We ran PBEsol calculations in VASP for 18 crystals of space group C2/m, and the table shows the resulting density and volume per atom. Keep in mind that the mean atomic mass comes from the chemical formula, not from the calculations.

| crystal | mean atomic mass (u) | density (g/cm³) | volume per atom (Å³) |
|---|---|---|---|
| C | 12 | 2.17 | 9.2 |
| Mg9Bi2Sb4 | 75 | 4.72 | 26.4 |
| K | 39 | 0.88 | 73.5 |
| Ga2O3 | 37 | 5.89 | 10.6 |
| Mg2C3 | 17 | 2.61 | 10.8 |
| Rb | 85 | 1.55 | 91.8 |
| Sr | 88 | 2.82 | 51.5 |
| Sn | 119 | 7.58 | 26.0 |
| Ag | 108 | 10.50 | 17.1 |
| Cs | 133 | 1.91 | 115.6 |
| TiO2 | 27 | 4.06 | 10.9 |
| InSe | 97 | 6.24 | 25.8 |
| TiO | 32 | 5.07 | 10.4 |
| LiHF2 | 11 | 2.28 | 8.4 |
| NaScSe2 | 56 | 4.17 | 22.5 |
| Al | 27 | 2.77 | 16.2 |
| Zr | 91 | 6.51 | 23.3 |
| Mo2H | 64 | 9.68 | 11.0 |

The volume per atom spans from 8.4 Å³ for LiHF2 up to 115.6 Å³ for Cs. On the whole, volume per atom and mean atomic mass rise together here: a larger volume per atom usually comes with a higher mean atomic mass. One exception is K. Its volume per atom is larger than that of Ag (73.5 Å³ against 17.1 Å³), yet its mean atomic mass is lower (39 u against 108 u). Rb and Sn form another exception. The volume per atom of Rb is 91.8 Å³ and that of Sn is 26.0 Å³, so Rb has the larger volume per atom of the two. Its mean atomic mass, however, is lower: 85 u for Rb against 119 u for Sn.